The table collects PBE results from GPAW for the lattice parameter a and formation energy of 7 crystals of space group I-42m that contain selenium.

| crystal | a (Å) | formation energy (eV/atom) |
|---|---|---|
| GaAuSe2 | 7.02 | -0.0539 |
| CdAu2GeSe4 | 6.01 | -0.2022 |
| Li3PSe4 | 5.96 | -0.7679 |
| In2CdSe4 | 5.88 | -0.5852 |
| ZnIn2Se4 | 5.86 | -0.6047 |
| CdCu2GeSe4 | 5.84 | -0.3483 |
| ScZn2CuSe4 | 5.73 | -0.8316 |

With -0.0539 eV/atom, GaAuSe2 tops the table in formation energy, and ScZn2CuSe4 comes last with -0.8316 eV/atom. The data show a broad trend in which the formation energy is higher where the lattice parameter a is larger. Li3PSe4 departs from this trend: its lattice parameter a is larger than that of CdCu2GeSe4 (5.96 Å against 5.84 Å), yet its formation energy is lower (-0.7679 eV/atom against -0.3483 eV/atom).